# Formation energy, mean nearest-neighbour distance and lattice parameter b computed for crystals of space group P-1 that contain selenium

The table lists the formation energy, mean nearest-neighbour distance and lattice parameter b of 10 crystals of space group P-1 that contain selenium, calculated with PBEsol in VASP.

```
crystal,formation energy (eV/atom),mean nearest-neighbour distance (Å),b (Å)
Tl2SiSe3,-0.426,2.5442,6.592
Pd3PtSe4S4,-0.290,2.2908,5.684
Ta2NbWSe8,-0.527,2.5274,6.728
RhSb2Se8,-0.159,2.5315,6.267
WSe3,-0.068,2.3982,6.273
Tl2SnSe3,-0.338,2.7350,7.164
SiGeSn2Se8,-0.154,2.5210,6.482
TaVSe5,-0.512,2.4352,7.155
TiSnSe4O12,-1.371,1.7506,6.721
Pt4Se3S,-0.317,2.3653,6.674
```

The lattice parameter b ranges from 5.684 Å for Pd3PtSe4S4 to 7.164 Å for Tl2SnSe3. There is a tendency for the lattice parameter b to be smaller when the formation energy is higher. Tl2SnSe3 and TiSnSe4O12 run counter to this tendency. The formation energy of Tl2SnSe3 (-0.338 eV/atom) exceeds that of TiSnSe4O12 (-1.371 eV/atom), whereas the lattice parameter b of Tl2SnSe3 (7.164 Å) is larger than that of TiSnSe4O12 (6.721 Å).